### Calculated mean nearest-neighbour distance and surface energy for films that contain palladium

The table lists mean nearest-neighbour distance and surface energy for 17 films that contain palladium. All values are calculated with PBEsol in Quantum ESPRESSO.

| crystal | crystal structure | film | mean nearest-neighbour distance (Å) | surface energy (J/m²) |
|---|---|---|---|---|
| Na2PdC2(11-20) | P-3m1 | 6.7 Å | 1.8987 | 0.460 |
| K2PdO2(010) | Immm | 10.5 Å | 2.2271 | 0.562 |
| Pd4S(100) | P-42_1c | 7.7 Å | 2.2743 | 1.589 |
| NiPdSi2(010) | Pmc2_1 | 5.8 Å | 2.3258 | 2.009 |
| Pd2SiGe(100) | Pmn2_1 | 5.2 Å | 2.4088 | 1.401 |
| TiPdSi2(010) | Pmc2_1 | 4.8 Å | 2.4118 | 1.446 |
| Pd4Se(001) | P-42_1c | 11.3 Å | 2.4446 | 1.447 |
| CoNi2Pd2(110) | I4mm | 7.4 Å | 2.4451 | 2.189 |
| PdGe(001) | Pnma | 6.2 Å | 2.4747 | 1.444 |
| PdPtTe2(11-20) | R3m | 4.0 Å | 2.5483 | 0.636 |
| ZrPdSn(110) | half-Heusler | 4.5 Å | 2.6159 | 1.710 |
| Rb2Pd3Se4(010) | Fddd | 8.3 Å | 2.6381 | 0.783 |
| NbPd3(100) | I4/mmm | 7.8 Å | 2.6485 | 2.425 |
| PdTe2(111) | Pa-3 | 11.4 Å | 2.6709 | 0.625 |
| AuPd(10-10) | R-3m | 4.9 Å | 2.6865 | 1.582 |
| InPd3(100) | I4/mmm | 4.1 Å | 2.7013 | 1.644 |
| LaPd2Sb2(100) | P4/nmm | 4.6 Å | 2.7146 | 0.803 |

NbPd3(100) has the highest surface energy (2.425 J/m²), and Na2PdC2(11-20) has the lowest surface energy (0.460 J/m²). Surface energy and mean nearest-neighbour distance show no clear relation in this table.